# Computed longitudinal speed of sound and maximum zone-centre phonon frequency without LO shift of crystals that contain tantalum

For 17 crystals that contain tantalum, we calculated the longitudinal speed of sound and maximum zone-centre phonon frequency without LO shift with PBEsol, using the unnamed code. The results are given below.

```
crystal    structure  longitudinal speed of sound (km/s)  max. phonon at Γ, no LO shift (cm⁻¹)
Mg2TaPt3      P4/mmm                                 4.4                                 311.0
TaW             Cmmm                                 4.5                                 199.5
TaNb            Cmmm                                 4.6                                 171.9
Ta2RuW        P4/mmm                                 5.0                                 208.7
Ta2NbW5       I4/mmm                                 5.0                                 257.8
TaNbP2        P4/mmm                                 5.9                                 355.9
Ta2Al3Ni    P6_3/mmc                                 6.0                                 552.2
Hf3TaC4        Pm-3m                                 6.4                                 603.3
Ta2MoN3        P-62m                                 6.5                                 700.2
Ba2TiTaO6      Fm-3m                                 6.5                                 743.3
HfTaC2        P4/nmm                                 6.5                                 627.8
TaAl10W         P312                                 6.6                                 394.3
TaN          WC type                                 6.8                                 554.7
TaW2MoC4        Pmm2                                 7.1                                 747.5
TiTa2N3         Amm2                                 7.1                                 591.1
TiTaSi2C4       P3m1                                 7.2                                 821.7
TiTaN2         P-6m2                                 7.2                                 695.4
```

The maximum zone-centre phonon frequency without LO shift mostly increases together with the longitudinal speed of sound. Compared with Ba2TiTaO6, TiTa2N3 has a higher longitudinal speed of sound (7.1 km/s against 6.5 km/s) but a lower maximum zone-centre phonon frequency without LO shift (591.1 cm⁻¹ against 743.3 cm⁻¹), contrary to the trend. Ba2TiTaO6 and TaAl10W are close in longitudinal speed of sound (6.5 km/s versus 6.6 km/s) but differ clearly in maximum zone-centre phonon frequency without LO shift (743.3 cm⁻¹ versus 394.3 cm⁻¹). The 3 crystals that contain niobium have a mean maximum zone-centre phonon frequency without LO shift of 261.9 cm⁻¹, compared with 553.6 cm⁻¹ for the others.